### Effective electron mass and band gap for crystals of space group Fm-3m

The table lists the effective electron mass and band gap of 7 crystals of space group Fm-3m, calculated with rev-vdW-DF2 in CP2K. Before these calculations, all structures had been relaxed with r2SCAN.

```
crystal,electron mass (mₑ),band gap (eV)
K2SiF6,0.56,7.519
Cs2SiF6,0.51,6.955
Tl2SiF6,0.54,4.776
Ba2ZrSnO6,0.45,4.012
In2SiF6,0.53,3.759
Ba2ZrHfO6,0.47,3.316
Ba2ZrTiO6,0.58,2.285
```

- Across the table the band gap ranges from 2.285 eV for Ba2ZrTiO6 to 7.519 eV for K2SiF6.
- We see no clear link between the band gap and the effective electron mass among these crystals.
- Crystals that contain oxygen (3 of them) average 3.204 eV in band gap, compared with 5.752 eV for the remaining entries.